# Computed minimum direct gaps of crystals that contain arsenic

I ran PW91 calculations in FLEUR for 7 crystals that contain arsenic, and the table collects the resulting minimum direct gaps. All structures used here come from an earlier relaxation with LDA. The average atomic mass is just a consequence of the composition, so it is not an output of the calculations.

| crystal | mean atomic mass (u) | minimum direct gap (eV) |
|---|---|---|
| In2AsP (P-4m2) | 83.88 | 0.3 |
| In3AsP2 (P3m1) | 80.22 | 0.3 |
| GaAlAs2 (P-4m2) | 61.64 | 1.2 |
| Ga2AsP (P-4m2) | 61.34 | 1.3 |
| Ga3AsP2 (P3m1) | 57.67 | 1.4 |
| Al2AsP (P-4m2) | 39.96 | 1.4 |
| Al3AsP2 (P3m1) | 36.30 | 2.5 |

If you compare mean atomic masses and minimum direct gaps, the crystals with the higher mean atomic masses mostly have the smaller minimum direct gaps.